## Table: densities of states near the Fermi level for crystals of space group Cmcm

This table holds the densities of states near the Fermi level for 6 crystals of space group Cmcm. None of it is measured: the numbers were computed with LDA, using GPAW 26.7.0. Before these calculations, all structures had been relaxed with PBE. Keep in mind that the mean atomic mass is fixed by the formula and is not an output of the calculations.

```
crystal	DOS within 0.2 eV of the Fermi level (states/eV per atom)	mean atomic mass (u)
Au2PbSb2	0.5	169
SrPb	0.4	147
SrSi	0.4	58
ZrNi	0.7	75
TiSi2	0.3	35
VB	0.3	31
```

The density of states near the Fermi level and the mean atomic mass mostly rise together here, with a few crystals out of step. Take ZrNi (density of states near the Fermi level 0.7 states/eV per atom, mean atomic mass 75 u) and Au2PbSb2 (density of states near the Fermi level 0.5 states/eV per atom, mean atomic mass 169 u). The first has the higher density of states near the Fermi level, but its mean atomic mass is lower, which goes against the trend.